# Results for crystals of space group P3m1: calculated density, formation energy and mean nearest-neighbour distance

Listed below are the density, formation energy and mean nearest-neighbour distance of 10 crystals of space group P3m1, as obtained from calculations at the PBE level with VASP 6.6.1.

```
crystal      density (g/cm³)  formation energy (eV/atom)  mean nearest-neighbour distance (Å)
Si3Ge2Sn                 4.0                      0.1018                               2.4508
Al6GaBAs8                3.9                     -0.3113                               2.4059
Hf8Al2C3N3              11.4                     -1.1810                               2.3549
BaZn2TeC                 5.9                     -0.0364                               2.4304
TiTa4NbC2N4             11.9                     -0.8891                               2.2176
TaWGe                   13.8                      0.2909                               2.6747
ZrNb3Si2C6               5.2                     -0.0257                               2.0078
Al2Ga2SbN3               4.9                     -0.6408                               2.0418
Mg3HgSeS3                3.7                     -1.0740                               2.5065
Al2B2P3N                 2.8                     -0.4147                               1.9317
```

Taken across the table, density and mean nearest-neighbour distance vary without any evident pattern between them. Among the crystals in the table, TaWGe has the highest density, at 13.8 g/cm³, and Al2B2P3N has the lowest density, at 2.8 g/cm³.